**Table of minimum direct gap, effective hole mass and lattice parameter b for crystals of space group Amm2**

Below you find the minimum direct gap, effective hole mass and lattice parameter b for 6 crystals of space group Amm2. The numbers are calculated values. We used revPBE in VASP 6.6.1. The mean atomic mass is listed for comparison. It is worked out from the formula alone.

```
crystal   minimum direct gap (eV)  hole mass (mₑ)  mean atomic mass (u)   b (Å)
MgCd3Se4                      0.9             0.3                    85  8.7844
Si3SnC4                       1.3             0.5                    31  6.4864
KHf2BiO6                      3.8             1.9                    70  5.8481
KLaHf2O6                      3.9             1.4                    63  5.8472
KYHf2O6                       4.5             1.7                    58  5.7870
KScHf2O6                      3.6             1.9                    54  5.7404
```

The lattice parameter b and the effective hole mass mostly move in opposite directions here. Where the lattice parameter b is larger, the effective hole mass is usually smaller. The tendency does not always hold. For KHf2BiO6 the lattice parameter b is 5.8481 Å, for KYHf2O6 it is 5.7870 Å. The effective hole mass of KHf2BiO6 is 1.9 mₑ, which is larger than the 1.7 mₑ of KYHf2O6. Going down a group gives the series KScHf2O6 1.9 mₑ, KYHf2O6 1.7 mₑ, KLaHf2O6 1.4 mₑ. The effective hole mass falls from each member to the next.